### Films with (100) faces: calculated work function and surface energy

Calculations with PBE, run in VASP, gave the work function and surface energy of 11 films with (100) faces, which are listed in the table.

```
crystal	crystal structure	film	work function (eV)	surface energy (J/m²)
CaAg(100)	Cmcm	8.2 Å	2.914	0.655
CaMnSi(100)	P4/nmm	9.8 Å	3.369	1.238
HgPtPb4(100)	I422	7.6 Å	3.800	0.341
InAg3(100)	I4/mmm	8.4 Å	4.173	0.760
V2Ga5(100)	P4/mbm	4.5 Å	4.332	1.529
ScNi2Si2(100)	I4/mmm	7.6 Å	4.426	1.883
TiPdSi2(100)	Pmn2_1	7.8 Å	4.532	1.118
TiAgPd2(100)	Pmmn	4.6 Å	4.752	1.227
TaTe4(100)	P4/mcc	13.2 Å	4.819	0.099
CoPdO2(100)	R-3m	9.6 Å	4.986	1.025
NbMnO4(100)	I-4m2	5.9 Å	5.916	0.524
```

In this table, the surface energy and the work function showed no clear relation. In this set, the work function was largest for NbMnO4(100), with 5.916 eV, and smallest for CaAg(100), with 2.914 eV. For CaMnSi(100) and TiAgPd2(100), the surface energy was almost the same (1.238 J/m² and 1.227 J/m²), while the work function was clearly different (3.369 eV and 4.752 eV).